Results for crystals of space group P2: lattice parameter b, lattice parameter a and maximum zone-centre phonon frequency without LO shift

This table holds lattice parameter b, lattice parameter a and maximum zone-centre phonon frequency without LO shift of 8 crystals of space group P2, all worked out by calculation in the unnamed code with r2SCAN.

```
crystal    b (Å)  a (Å)  max. phonon at Γ, no LO shift (cm⁻¹)
SiGeO4     4.951  5.529                               1122.56
SnSiO4     5.265  5.733                               1078.00
HfSiO4     5.544  5.850                               1094.89
ZrTi3O8    5.563  4.669                                808.61
TaNbGa2O8  5.575  4.603                                834.51
TaNbBi2O8  5.651  5.268                                756.77
Sc2TaNbO8  5.689  4.814                                826.61
TaNbIn2O8  5.798  4.850                                814.78
```

SiGeO4 has the highest maximum zone-centre phonon frequency without LO shift in the table, at 1122.56 cm⁻¹, and TaNbBi2O8 the lowest, at 756.77 cm⁻¹. Crystals with a larger lattice parameter b mostly have a lower maximum zone-centre phonon frequency without LO shift. Not every pair follows the tendency. Sc2TaNbO8 has a larger lattice parameter b than ZrTi3O8 (5.689 Å and 5.563 Å), but its maximum zone-centre phonon frequency without LO shift is higher (826.61 cm⁻¹ and 808.61 cm⁻¹). The lattice parameter b hardly differs between HfSiO4 and TaNbGa2O8, 5.544 Å and 5.575 Å. Their maximum zone-centre phonon frequency without LO shift does: 1094.89 cm⁻¹ and 834.51 cm⁻¹. Taking the 3 crystals that contain silicon, the maximum zone-centre phonon frequency without LO shift averages 1098.48 cm⁻¹, against 808.26 cm⁻¹ for the remainder.